**Calculated elastic constant C12, heat capacity at 300 K, volume per atom and Grüneisen parameter for a set of crystals of two elements**

Listed below are 9 crystals of two elements together with their elastic constant C12, heat capacity at 300 K, volume per atom and Grüneisen parameter. These quantities were computed with PBEsol, and the calculations were run in VASP 6.6.1.

| crystal | structure | C12 (GPa) | isobaric heat capacity at 300 K (J/(K·mol of atoms)) | volume per atom (Å³) | Grüneisen parameter at 300 K |
|---|---|---|---|---|---|
| CsBr | CsCl type | 8.14 | 27.23 | 38.295 | 2.220 |
| SrCl2 | fluorite | 20.88 | 24.89 | 27.575 | 1.802 |
| LuIn3 | Cu3Au type | 46.50 | 25.57 | 23.185 | 1.959 |
| RuTe2 | Pa-3 | 58.47 | 23.75 | 21.593 | 1.522 |
| HfZn3 | Cu3Au type | 100.63 | 24.98 | 15.688 | 1.778 |
| AgIr3 | P4/mmm | 133.68 | 24.80 | 14.681 | 2.229 |
| TaSi2 | P6_222 | 82.80 | 22.13 | 14.321 | 1.586 |
| MoSi2 | P6_222 | 80.56 | 21.30 | 13.241 | 1.730 |
| NiRu3 | P-6m2 | 196.67 | 23.97 | 12.738 | 2.015 |

The table shows a tendency for the elastic constant C12 to decrease as the volume per atom increases, such that crystals with a larger volume per atom mostly have a lower elastic constant C12. One deviation concerns HfZn3 and MoSi2. The volume per atom is larger for HfZn3, at 15.688 Å³ against 13.241 Å³, but the elastic constant C12 of HfZn3, 100.63 GPa, is higher than that of MoSi2, 80.56 GPa. The largest volume per atom in the table belongs to CsBr, with 38.295 Å³. The smallest volume per atom is that of NiRu3, with 12.738 Å³.